Here the calculated shear modulus, elastic constant C44, density of states near the Fermi level and density are shown for 15 crystals of space group Pm-3m. The values come from PBE calculations carried out in the unnamed code.

```
crystal   shear modulus (GPa)  C44 (GPa)  DOS within 0.2 eV of the Fermi level (states/eV per atom)  density (g/cm³)
Li3TlTe3                   10       6.03                                                       0.43            4.616
GaCd3C                     11      12.44                                                       0.37            6.866
Lu3InS4                    32      14.05                                                       0.33            7.631
CaNi3C                     27      14.94                                                       0.98            6.122
HgPd3C                     24      14.95                                                       0.71           11.950
Mn4P                       33      16.24                                                       0.84            5.198
LiNi3C                     52      29.54                                                       0.85            6.119
Eu3CdO4                    49      44.54                                                       0.96            8.202
Eu3CoO4                    56      45.31                                                       1.32            8.110
Ni3HgC                     58      45.92                                                       0.81           11.053
SrEu3O4                    62      56.02                                                       0.56            7.617
GaFe3C                     95      67.52                                                       0.83            7.786
Hf3InN4                   109      85.11                                                       0.28           11.975
V3InN4                    113     110.06                                                       0.77            6.660
HfTa3C4                   223     187.54                                                       0.29           13.898
```

In this table, a higher elastic constant C44 mostly goes along with a higher shear modulus. This does not hold for HgPd3C and Lu3InS4. Although HgPd3C has the higher elastic constant C44 of the two (14.95 GPa against 14.05 GPa), its shear modulus is lower, at 24 GPa against 32 GPa. The highest shear modulus in the table belongs to HfTa3C4 (223 GPa), and the lowest to Li3TlTe3 (10 GPa).